We calculated the minimum direct gap and volume per atom of 13 crystals that contain cadmium. The method was PBEsol. The program was VASP 6.6.1. The results are collected in the table below. One column is different from the others. The mean atomic mass comes from the formula, not from the calculations.

```
crystal             mean atomic mass (u)  minimum direct gap (eV)  volume per atom (Å³)
CdPtCl6 (R-3)                         65                      1.4                22.415
CdAg2SiTe4 (I-4)                     108                      0.5                30.558
CdGeN2 (I-42d)                        53                      0.8                13.024
MgCdTeSe (Pmm2)                       86                      1.1                30.366
RbKCd2F6 (Fm-3m)                      46                      3.0                17.147
CdSb2 (Pna2_1)                       119                      0.6                35.133
CdAg2SiSe4 (I-42m)                    84                      0.3                25.006
CdGe2SnN4 (Cm)                        54                      0.7                13.488
BaCdCl2F2 (R-3m)                      60                      3.2                23.956
Zn3Cd2S5 (R3m)                        58                      1.4                21.366
Ta2Cd2O7 (Fd-3m)                      64                      2.4                12.760
MgCdHgTe3 (Imm2)                     120                      0.6                34.071
MgZnCd2F8 (Immm)                      39                      3.5                13.277
```

The volume per atom is largest for CdSb2. Its value is 35.133 Å³. The volume per atom is smallest for Ta2Cd2O7. Its value is 12.760 Å³. There is a tendency in the table. Crystals with a higher mean atomic mass generally show a larger volume per atom. It holds for most crystals, but not necessarily for all. The trend has exceptions, and Ta2Cd2O7 and RbKCd2F6 are one example. Ta2Cd2O7 has a higher mean atomic mass than RbKCd2F6 (64 u versus 46 u). Still, the volume per atom of Ta2Cd2O7 is smaller (12.760 Å³ versus 17.147 Å³).